Estimated Vickers hardness, Poisson's ratio, transverse speed of sound and density of crystals of space group P3m1

This table gathers 13 crystals of space group P3m1 and gives the estimated Vickers hardness, Poisson's ratio, transverse speed of sound and density of each, as PET-MAD-S 1.6 predicts them in UPET 0.3.1.

| crystal | estimated Vickers hardness (GPa) | Poisson's ratio | transverse speed of sound (km/s) | density (g/cm³) |
|---|---|---|---|---|
| Ga2InSb3 | 3.8 | 0.2658 | 2.12 | 5.54 |
| AlIn3SbAs3 | 3.9 | 0.2973 | 2.22 | 5.23 |
| Al2InSb3 | 3.6 | 0.2883 | 2.24 | 4.73 |
| GaIn5SbP5 | 4.3 | 0.2990 | 2.42 | 4.87 |
| AlGa7Sb4As4 | 5.1 | 0.2470 | 2.56 | 5.21 |
| Ga3As2N | 6.2 | 0.2918 | 2.73 | 5.49 |
| Ga3SbAsP | 5.8 | 0.2426 | 2.75 | 5.06 |
| AlGa5As2N4 | 8.8 | 0.2931 | 3.25 | 5.54 |
| Ga3P2N | 8.8 | 0.2580 | 3.56 | 4.60 |
| Al2AsP | 6.6 | 0.2533 | 3.79 | 3.05 |
| Al3AsP2 | 6.8 | 0.2514 | 3.98 | 2.83 |
| B3AsPN | 15.5 | 0.2696 | 5.04 | 4.03 |
| Al5BP2N4 | 14.1 | 0.2495 | 5.57 | 3.02 |

The table shows an opposing tendency: a higher density usually goes with a lower transverse speed of sound. With a density of 5.54 g/cm³, AlGa5As2N4 outranks Al2InSb3 at 4.73 g/cm³. Its transverse speed of sound, however, comes out higher: 3.25 km/s for AlGa5As2N4 against 2.24 km/s for Al2InSb3. With a density of 3.05 g/cm³ against 3.02 g/cm³, Al2AsP and Al5BP2N4 look alike, yet their transverse speeds of sound differ clearly: 3.79 km/s for Al2AsP, 5.57 km/s for Al5BP2N4. Among the crystals, 7 contain gallium. Their mean density is 5.19 g/cm³, against 3.82 g/cm³ for all the others.